### Table of calculated distance to the site's neighbours, density of states near the Fermi level and change in volume per atom for point defects in crystals that contain tellurium

For 7 point defects in crystals that contain tellurium, the distance to the site's neighbours, density of states near the Fermi level and change in volume per atom were calculated with rev-vdW-DF2. The calculations were performed with VASP, and the results are collected in the table.

| crystal | crystal structure | defect | mean distance to neighbours (Å) | DOS within 0.4 eV of the Fermi level (states/eV per atom) | change in volume (%) |
|---|---|---|---|---|---|
| TiMoTe2S2 | P-6m2 | W-doped, cell of 24 atoms | 2.72 | 0.633 | 0.13 |
| TiTe2 | CdI2 type | 12.5% Bi, −1.6% biaxial strain in the (0001) plane | 2.92 | 0.588 | 0.35 |
| CdSiGe2Te5 | P3m1 | Al-doped, cell of 36 atoms | 2.84 | 0.478 | -0.14 |
| HfTe2 | CdI2 type | W-doped, cell of 27 atoms | 2.80 | 0.403 | -2.41 |
| GaGe2SbTe5 | P3m1 | 20% As | 2.54 | 0.396 | -4.88 |
| Sc2GeTe4 | R3m | 25% P | 2.48 | 0.294 | -9.71 |
| ZrHfTeSe3 | P3m1 | S-doped, cell of 24 atoms | 2.54 | 0.176 | -1.30 |

The changes in volume per atom and densities of states near the Fermi level in the table are broadly correlated: crystals with a larger change in volume per atom mostly show a higher density of states near the Fermi level. An exception to this trend is S-doped ZrHfTeSe3: its change in volume per atom is larger than that of GaGe2SbTe5 with 20% As (-1.30 % vs -4.88 %), yet its density of states near the Fermi level is lower (0.176 states/eV per atom vs 0.396 states/eV per atom). The density of states near the Fermi level ranges from 0.176 states/eV per atom for S-doped ZrHfTeSe3 to 0.633 states/eV per atom for W-doped TiMoTe2S2.